Computed minimum direct gaps for crystals that contain antimony

For this table we took 12 crystals that contain antimony and ran G0W0@PBEsol calculations in VASP to get their minimum direct gaps. All the crystal structures had been relaxed beforehand with PBEsol, and those were the structures the calculations used. Unlike the other columns, the mean atomic mass needed no calculation, since the formula fixed it.

```
crystal         structure  minimum direct gap (eV)  mean atomic mass (u)
Li3Sb            P6_3/mmc                    2.605                 35.65
Al4SbAs2P              Pm                    1.631                 51.31
Al2GaSbAs2           Imm2                    1.620                 65.88
VRuSb        half-Heusler                    1.483                 91.26
LiSbS2               R-3m                    1.444                 48.21
Al2Ga2SbAs3         P-4m2                    1.359                 67.49
Al2Ga2SbAs3          Fmm2                    1.316                 67.49
Li3SbTe3S             R3m                    1.284                 69.68
Al2GaSb2As          I-4m2                    1.043                 73.69
AlGa2Sb3            I-4m2                    1.035                 88.62
NbFeSb       half-Heusler                    0.894                 90.17
AlInSbP             P-4m2                    0.594                 73.63
```

Looking down the minimum direct gap column, Li3Sb came out on top with 2.605 eV, while AlInSbP was at the other end with 0.594 eV. On the whole, mean atomic mass and minimum direct gap pulled in opposite directions here. Where the mean atomic mass was higher, the minimum direct gap was mostly smaller. Take VRuSb and Li3SbTe3S. VRuSb had a higher mean atomic mass (91.26 u vs. 69.68 u) but a larger minimum direct gap (1.483 eV vs. 1.284 eV), which went against the trend. We saw the same thing again with Al2GaSbAs2 and LiSbS2. Of the two, Al2GaSbAs2 had the higher mean atomic mass (65.88 u versus 48.21 u), and still it had the larger minimum direct gap, 1.620 eV versus 1.444 eV. The 3 crystals that contain lithium had a mean minimum direct gap of 1.778 eV, compared with 1.219 eV for the others.